# Mean nearest-neighbour distance and surface energy for films that contain indium

The table lists the mean nearest-neighbour distance and surface energy of 12 films that contain indium, calculated with PET-OMAD-S+D3(BJ) in UPET.

```
crystal,crystal structure,film,mean nearest-neighbour distance (Å),surface energy (J/m²)
Sc2AlInN4(11-20),P3m1,6.9 Å,1.97,1.894
Al2InSb3(11-20),P3m1,4.4 Å,2.65,0.693
Al4InP5(11-20),R3m,5.9 Å,2.35,1.233
InN(11-20),wurtzite,9.0 Å,2.11,1.797
Sc5InN6(100),C2/m,6.8 Å,2.20,1.975
In2S3(0001),R-3c,5.9 Å,2.44,0.603
Sc3InN4(010),C2/m,6.4 Å,2.08,3.014
AlGaInN3(11-20),P3m1,6.5 Å,1.89,2.001
In5SbP4(11-20),R3m,6.4 Å,2.55,0.868
GaIn2AsP2(010),Imm2,8.2 Å,2.46,0.942
AlInP2(100),Pmn2_1,4.0 Å,2.35,0.923
AlIn2SbAs2(100),Imm2,8.7 Å,2.56,0.759
```

Crystals with a larger mean nearest-neighbour distance mostly have a lower surface energy. This does not hold for In5SbP4(11-20) and In2S3(0001). The mean nearest-neighbour distance of In5SbP4(11-20), 2.55 Å, exceeds the 2.44 Å of In2S3(0001), but the surface energy of In5SbP4(11-20) is higher: 0.868 J/m² against 0.603 J/m².